**Calculated elastic constant C12, shear modulus and Poisson's ratio of crystals that contain bismuth**

In a series of UPET calculations with PET-OMat-S, the elastic constant C12, shear modulus and Poisson's ratio were determined for 17 crystals that contain bismuth, and the table summarizes the outcome.

| crystal | C12 (GPa) | shear modulus (GPa) | Poisson's ratio |
|---|---|---|---|
| NaBiPI (R3m) | 19.1 | 15.8 | 0.2701 |
| SrZrBi2 (R-3m) | 27.9 | 17.4 | 0.3329 |
| GaInBiAs (R3m) | 28.3 | 22.6 | 0.2658 |
| NaBi2 (cubic Laves) | 31.4 | 4.7 | 0.4306 |
| InBi (P4/nmm) | 34.7 | 11.2 | 0.3688 |
| LaPbBi2 (P4/mmm) | 44.2 | 16.6 | 0.3500 |
| Sc2GaBi3 (P-6m2) | 49.2 | 8.9 | 0.4068 |
| CoBi (NiAs type) | 54.2 | 44.9 | 0.2819 |
| HfCoBi (half-Heusler) | 58.3 | 68.6 | 0.2584 |
| In2Ni2Bi (P3m1) | 62.9 | 10.3 | 0.4307 |
| Y2Pt2BiSb (R3m) | 63.1 | 47.0 | 0.2871 |
| CuAuSnBi (P3m1) | 64.8 | 15.3 | 0.3975 |
| ZrInCuBi (P4/nmm) | 66.5 | 28.0 | 0.3541 |
| Pd2RuBi3 (R-3c) | 85.6 | 31.7 | 0.3448 |
| ScGaBi2O6 (R3) | 107.9 | 43.5 | 0.3123 |
| LaFe2BiO6 (R3) | 116.2 | 62.4 | 0.2783 |
| AlPd6BBi (P-6) | 119.3 | 30.0 | 0.3963 |

At the upper end of the Poisson's ratio values stands In2Ni2Bi with 0.4307, and at the lower end stands HfCoBi with 0.2584. The Poisson's ratio and the shear modulus broadly move in opposite directions, so that crystals whose Poisson's ratio is higher usually have a lower shear modulus. One pair that departs from this trend is Pd2RuBi3 and NaBiPI. Although the Poisson's ratio of Pd2RuBi3 is higher (0.3448 compared with 0.2701), its shear modulus of 31.7 GPa is higher than the 15.8 GPa found for NaBiPI.